For each of 14 crystals of space group Cm the table gives density of states near the Fermi level and Fermi velocity from PBE calculations run in Quantum ESPRESSO 7.5.

| crystal | DOS within 0.2 eV of the Fermi level (states/eV per atom) | mean Fermi velocity (×10⁵ m/s) |
|---|---|---|
| Al2CuAg | 0.326 | 9.9 |
| B2SbN | 0.267 | 6.7 |
| GaInSbN | 0.345 | 6.1 |
| AlInSbN | 0.303 | 5.1 |
| B2AsN | 0.205 | 5.0 |
| Bi2TeC | 0.160 | 4.4 |
| BaSrMg2 | 0.891 | 3.7 |
| Ni2PI | 0.664 | 3.6 |
| TaNbCN | 0.526 | 3.3 |
| MnCoPd2 | 0.755 | 3.3 |
| FeCoPd2 | 0.810 | 3.1 |
| CoPd2Pt | 1.111 | 2.9 |
| VCrH | 0.606 | 2.8 |
| CoNiPd2 | 1.224 | 2.5 |

No crystal in the table exceeds CoNiPd2 in density of states near the Fermi level (1.224 states/eV per atom), and none falls below Bi2TeC (0.160 states/eV per atom). On the whole, the density of states near the Fermi level is lower for crystals whose Fermi velocity is higher. Not every pair fits. Although the Fermi velocity of Al2CuAg is higher than that of Bi2TeC (9.9 ×10⁵ m/s, 4.4 ×10⁵ m/s), its density of states near the Fermi level, 0.326 states/eV per atom, is higher than the 0.160 states/eV per atom of Bi2TeC. Crystals that contain palladium (4 in the table) average 0.975 states/eV per atom in density of states near the Fermi level, while the others average 0.429 states/eV per atom.